# Crystals of space group P6_3/mmc: density, minimum direct gap, lattice parameter a and minimum optical phonon frequency

For 6 crystals of space group P6_3/mmc, the density, minimum direct gap, lattice parameter a and minimum optical phonon frequency given here were calculated with rVV10, using Quantum ESPRESSO.

| crystal | density (g/cm³) | minimum direct gap (eV) | a (Å) | min. optical phonon at Γ (cm⁻¹) |
|---|---|---|---|---|
| MoS2 | 4.8 | 1.6 | 3.214 | 30 |
| CrSe2 | 6.0 | 0.7 | 3.242 | 33 |
| MoSe2 | 6.6 | 1.3 | 3.354 | 24 |
| WTe2 | 9.2 | 0.9 | 3.609 | 22 |
| WS2 | 7.4 | 1.7 | 3.212 | 24 |
| BN | 2.3 | 3.6 | 2.519 | 39 |

The density and the minimum optical phonon frequency tend to move in opposite directions: where the density is higher, the minimum optical phonon frequency is mostly lower. The tendency does not hold for CrSe2 and MoS2. With a density of 6.0 g/cm³, CrSe2 exceeds MoS2 (4.8 g/cm³) in this respect, but its minimum optical phonon frequency of 33 cm⁻¹ is higher than that of MoS2, which is 30 cm⁻¹. With 39 cm⁻¹, BN shows the highest minimum optical phonon frequency of the set, while WTe2, with 22 cm⁻¹, shows the lowest.